**A table of Young's modulus, formation energy and bulk modulus for crystals of space group R32**

We used the unnamed code with PBEsol to calculate the Young's modulus, formation energy and bulk modulus of 12 crystals of space group R32. The table shows what came out.

| crystal | Young's modulus (GPa) | formation energy (eV/atom) | bulk modulus (GPa) |
|---|---|---|---|
| Ti3Al2W3 | 184.81 | -0.16 | 183 |
| InPd5 | 145.47 | -0.30 | 183 |
| Ta3PC2 | 305.38 | -0.28 | 258 |
| Ta2VN3 | 605.13 | -1.32 | 357 |
| BaSc2B2O7 | 44.94 | -3.00 | 75 |
| GaInSe3 | 49.85 | -0.43 | 68 |
| ScFeO3 | 201.42 | -2.33 | 188 |
| TaMo2N3 | 511.08 | -0.78 | 371 |
| TaV2N3 | 615.24 | -1.33 | 355 |
| YScO3 | 187.41 | -3.58 | 164 |
| TaNb2C3 | 320.10 | -0.22 | 295 |
| Cs12Br5Cl3O2 | 16.61 | -1.73 | 11 |

The bulk modulus ranges from 11 GPa for Cs12Br5Cl3O2 up to 371 GPa for TaMo2N3. Crystals with a higher bulk modulus mostly also have a higher Young's modulus. TaMo2N3 and TaV2N3 depart from this pattern. The bulk modulus is higher for TaMo2N3 (371 GPa) than for TaV2N3 (355 GPa), yet the Young's modulus of TaMo2N3, at 511.08 GPa, is lower than the 615.24 GPa found for TaV2N3. On average, the bulk modulus is 361 GPa for the 3 crystals that contain nitrogen and 158 GPa for the rest.